Summary of calculated mean nearest-neighbour distance and density of states near the Fermi level in crystals of space group P6_3mc that contain carbon

For 9 crystals of space group P6_3mc that contain carbon, the table gives the mean nearest-neighbour distance and density of states near the Fermi level. These are calculated values, obtained with r2SCAN in the unnamed plane-wave code. Note that the mean atomic mass comes from the formula alone, not from the calculations.

\begin{tabular}{lrrr}
\hline
crystal & mean nearest-neighbour distance (Å) & mean atomic mass (u) & DOS within 0.2 eV of the Fermi level (states/eV per atom) \\
\hline
TaGeC2 & 2.027 & 69.4 & 0.3 \\
ErNbInC & 2.473 & 96.7 & 0.4 \\
MoC & 2.038 & 54.0 & 0.4 \\
NbAlWC & 2.299 & 78.9 & 0.4 \\
TaAlMoC & 2.292 & 79.0 & 0.4 \\
ZrAlWC & 2.332 & 78.5 & 0.5 \\
TaCrAlC & 2.193 & 68.0 & 0.5 \\
NbCrAlC & 2.197 & 46.0 & 0.5 \\
CrAlMoC & 2.174 & 46.7 & 0.6 \\
\hline
\end{tabular}

The mean nearest-neighbour distance spans from 2.027 Å for TaGeC2 to 2.473 Å for ErNbInC. The mean atomic mass and the mean nearest-neighbour distance tend to move in the same direction here, so crystals with a higher mean atomic mass generally have a larger mean nearest-neighbour distance. Compare TaGeC2 and NbCrAlC. The mean atomic mass is higher for TaGeC2 (69.4 u against 46.0 u), but the mean nearest-neighbour distance of TaGeC2 is smaller (2.027 Å against 2.197 Å), contrary to the trend. Calculations of this kind do not show whether all of these crystals can be made. Some of them exist only on paper.